**Elastic constant C33, volume per atom and lattice parameter c of crystals with the wurtzite structure**

The table lists elastic constant C33, volume per atom and lattice parameter c for 8 crystals with the wurtzite structure, all computed with PET-OMat-S in UPET 0.3.1.

```
crystal,C33 (GPa),volume per atom (Å³),c (Å)
MgO,126,12.21,5.13
CdO,113,17.08,5.81
LiCl,38,20.89,6.29
CuCl,78,19.71,6.29
SiSn,125,28.00,7.04
ZnTe,86,29.57,7.17
CdTe,58,36.37,7.67
HgTe,59,37.02,7.71
```

HgTe has the largest volume per atom (37.02 Å³), MgO the smallest (12.21 Å³). A larger volume per atom usually goes with a larger lattice parameter c. For the 3 entries that contain tellurium, the volume per atom averages 34.32 Å³. The remaining ones average 19.58 Å³.